In this section we look at 14 crystals that contain gallium, whose density, formation energy and mean nearest-neighbour distance were calculated with r2SCAN in VASP and are given in the table below. The column for the mean atomic mass requires no calculation, as it is given by the formula of each crystal. These calculations do not show whether each crystal here can be made, and a few of them exist only on paper.

```
crystal       structure  density (g/cm³)  mean atomic mass (u)  formation energy (eV/atom)  mean nearest-neighbour distance (Å)
Ga3Sb2P            Imm2              5.2                  80.6                       -0.29                               2.4640
Ga2InSb2As         Imm2              5.5                  95.5                       -0.29                               2.5588
GaIr               R-3m             15.1                 131.0                       -0.30                               2.6149
GaIn3P4              Cm              4.6                  67.3                       -0.39                               2.4583
Ga3In2As5           R3m              5.4                  81.3                       -0.40                               2.4994
Ga4TeSeS2          Amm2              4.8                  68.7                       -0.43                               2.4897
Al3GaIn6P10          C2              4.1                  57.5                       -0.48                               2.4642
Al3Ga2InAs5P         Cm              4.4                  61.7                       -0.53                               2.4390
AlGa3Ru2             C2              8.7                  73.0                       -0.53                               2.5607
SrGa2          I4_1/amd              5.0                  75.7                       -0.55                               2.8243
Sc3AlGa4As8          Pm              4.3                  65.0                       -0.65                               2.4894
GaRh          CsCl type             10.6                  86.3                       -0.73                               2.6023
VGaO4              Cmmm              5.2                  30.8                       -2.28                               1.8766
Na3GaF6           Fm-3m              3.2                  25.3                       -2.95                               2.0991
```

In the table, SrGa2 has the largest mean nearest-neighbour distance and VGaO4 the smallest, with values of 2.8243 Å and 1.8766 Å respectively. On the whole, crystals with a higher mean atomic mass also tend to have a larger mean nearest-neighbour distance, although the trend is not without exceptions. Looking closely, Ga2InSb2As and SrGa2 do not fit the pattern. The mean atomic mass is 95.5 u for Ga2InSb2As and 75.7 u for SrGa2, while the mean nearest-neighbour distance is 2.5588 Å for Ga2InSb2As and 2.8243 Å for SrGa2, so the mean nearest-neighbour distance of Ga2InSb2As is smaller.